This table holds 8 indium-doped crystals. Its columns give the distance to the site's neighbours, substitution energy and change in volume per atom. All values came from PET-OMat-S calculations in UPET.

| crystal | crystal structure | defect | mean distance to neighbours (Å) | substitution energy (eV) | change in volume (%) |
|---|---|---|---|---|---|
| PdIrGe | P4/nmm | In-doped, cell of 24 atoms | 2.5478 | -0.089 | 2.2 |
| TiSnPb2O6 | P4mm | In-doped, cell of 40 atoms | 2.1451 | 0.661 | 1.6 |
| MgZnO2 | P3m1 | In-doped, cell of 32 atoms | 2.1241 | 1.140 | 2.7 |
| Al3GaSb4 | R3m | In-doped, cell of 32 atoms | 2.8133 | 0.167 | 1.2 |
| Au | hcp | In-doped, cell of 36 atoms | 2.9560 | -0.687 | 0.6 |
| WMoN2 | P3m1 | In-doped, cell of 32 atoms | 2.2889 | 3.827 | 1.3 |
| Y2ZnPt | P4/mmm | In-doped, cell of 32 atoms | 3.3335 | -0.157 | 1.1 |
| Ge2Sn | P3m1 | In-doped, cell of 24 atoms | 2.6361 | 0.306 | -0.1 |

We saw a tendency in the table. Where the distance to the site's neighbours was larger, the substitution energy was mostly lower. An exception appeared with In-doped Al3GaSb4. Its distance to the site's neighbours of 2.8133 Å exceeded the 2.5478 Å of In-doped PdIrGe. Its substitution energy of 0.167 eV was nonetheless higher than that of In-doped PdIrGe, which was -0.089 eV. In-doped Y2ZnPt had the largest distance to the site's neighbours in the table, 3.3335 Å. In-doped MgZnO2 had the smallest, 2.1241 Å. The defects carried no charge. Their energies assumed atoms were exchanged with the pure elements.